Point defects in crystals that contain oxygen: distance to the site's neighbours, change in volume per atom and maximum gap near the Fermi level

The following table gives the distance to the site's neighbours, change in volume per atom and maximum gap near the Fermi level of 10 point defects in crystals that contain oxygen. The values are results of r2SCAN calculations carried out in the unnamed plane-wave code.

| crystal | crystal structure | defect | mean distance to neighbours (Å) | change in volume (%) | max. gap near the Fermi level (eV) |
|---|---|---|---|---|---|
| MgZn2O3 | P3m1 | Li-doped, cell of 48 atoms | 1.99 | -0.7 | 1.9 |
| Cu2O | Pn-3m | Re-doped, cell of 24 atoms | 1.89 | 0.9 | 0.3 |
| LaAlO3 | R-3c | Lu-doped, cell of 40 atoms | 2.64 | -0.8 | 4.7 |
| RbReO4 | I4_1/a | Mo-doped, cell of 48 atoms | 1.77 | 0.1 | 4.2 |
| TiO2 | P4_2/mnm | Lu-doped, cell of 24 atoms | 2.16 | 5.0 | 2.4 |
| SrCaO4 | C2 | Ba-doped, cell of 54 atoms | 2.71 | 1.1 | 3.6 |
| SrTiO3 | I4/mcm | Ru-doped, cell of 40 atoms | 2.73 | -1.1 | 1.2 |
| CdSbO3 | R3 | Ga-doped, cell of 40 atoms | 2.10 | -1.5 | 1.4 |
| Mg2ZnCdO4 | P3m1 | P-doped, cell of 32 atoms | 2.31 | 3.3 | 1.0 |
| BaTiO3 | R3m | Sr-doped, cell of 35 atoms | 2.81 | -1.2 | 2.8 |

Of the crystals in the table, Lu-doped LaAlO3 has the largest maximum gap near the Fermi level, at 4.7 eV, and Re-doped Cu2O the smallest, at 0.3 eV. No clear relation between the maximum gap near the Fermi level and the distance to the site's neighbours appears in this table.